PBE+D3(BJ) calculations in GPAW supply the band gap, electron affinity and ionisation energy for the 10 single layers of this table. Structural relaxation preceded these calculations and used PBE.

```
crystal    band gap (eV)  electron affinity (eV)  ionisation energy (eV)
GaS                  2.3                   3.728                    6.00
Ga3SeS2              2.2                   3.777                    5.94
Ga3TeSe2             1.7                   3.878                    5.59
GaTe                 1.4                   3.874                    5.31
InTe                 1.2                   3.909                    5.07
Bi2Te3               0.9                   4.516                    5.44
Cd2PI                0.6                   3.699                    4.28
AlInCdSe4            0.4                   4.562                    4.97
GeSnSe2S2            0.4                   5.377                    5.78
AlInCdTe4            0.2                   4.310                    4.51
```

Crystals with a higher ionisation energy tend to have a larger band gap, though not in every case. GeSnSe2S2 has a higher ionisation energy than InTe (5.78 eV against 5.07 eV). Its band gap, at 0.4 eV, is nevertheless smaller than the 1.2 eV of InTe. The 4 crystals that contain gallium have a mean band gap of 1.9 eV. The others average 0.6 eV. At 2.3 eV, the band gap of GaS is the largest in the table. That of AlInCdTe4, at 0.2 eV, is the smallest.